## Volume per atom, minimum optical phonon frequency, elastic constant C33 and longitudinal speed of sound of crystals that contain chlorine: calculated values

Calculated values of the volume per atom, minimum optical phonon frequency, elastic constant C33 and longitudinal speed of sound are reported here for 8 crystals that contain chlorine. All calculations were carried out in UPET at the PET-MAD-S 1.6 level.

```
crystal              volume per atom (Å³)  min. optical phonon at Γ (cm⁻¹)  C33 (GPa)  longitudinal speed of sound (km/s)
NaCuICl (P4/mmm)                     23.9                          −107.70         40                                3.58
CuAgCl2 (P4/mmm)                     19.1                          −105.86         68                                3.39
BaNa4S2Cl2 (P4/mmm)                  29.8                            13.61         37                                3.93
Tl2BrCl (P4/mmm)                     30.2                            14.24         41                                2.18
Tl3Br2Cl (P-6m2)                     35.9                            25.04         34                                2.13
Li4AgCl5 (I4/mmm)                    18.3                            43.24         57                                4.60
Ca2BiCl (P3m1)                       35.0                            64.90         45                                2.87
LiAgCl2 (R-3m)                       19.3                            83.90         66                                3.82
```

A tendency is seen for the volume per atom to fall as the longitudinal speed of sound rises: a higher longitudinal speed of sound mostly goes with a smaller volume per atom. This tendency is not followed by BaNa4S2Cl2 and CuAgCl2. Although BaNa4S2Cl2 has the higher longitudinal speed of sound (3.93 km/s, compared with 3.39 km/s for CuAgCl2), its volume per atom of 29.8 Å³ is larger than the 19.1 Å³ of CuAgCl2. Averaged over the 3 crystals that contain silver, the longitudinal speed of sound is 3.94 km/s, while the remaining crystals average 2.94 km/s. Of all entries, Li4AgCl5 has the highest longitudinal speed of sound, at 4.60 km/s, while Tl3Br2Cl has the lowest, at 2.13 km/s.

Where a phonon frequency in the table is negative, it is imaginary, and the structure is thereby shown not to be stable in this form.